**Calculated formation energy and mean nearest-neighbour distance of crystals that contain germanium**

All formation energy and mean nearest-neighbour distance values in the following table come from r2SCAN+rVV10+SOC calculations in the unnamed code. The table covers 9 crystals that contain germanium.

| crystal | structure | formation energy (eV/atom) | mean nearest-neighbour distance (Å) |
|---|---|---|---|
| GeSb2Te4 | R3m | -0.0855 | 2.9656 |
| GeBi2Sb2Te7 | P3m1 | -0.1336 | 3.0320 |
| Sc2GeTe4 | R3m | -0.9849 | 2.8427 |
| InGe2SbS5 | P3m1 | -0.4063 | 2.5785 |
| GeBi2Te2S2 | Imm2 | -0.1350 | 2.6509 |
| MgBeGe2As4 | I-4 | -0.2534 | 2.3596 |
| InGe2BiS5 | P3m1 | -0.4145 | 2.5995 |
| LaCuAuGe2 | I-4m2 | -0.6411 | 2.6676 |
| Si2Ge3Sn3 | P3m1 | 0.0942 | 2.4986 |

Among these crystals, knowing the formation energy tells me little about the mean nearest-neighbour distance.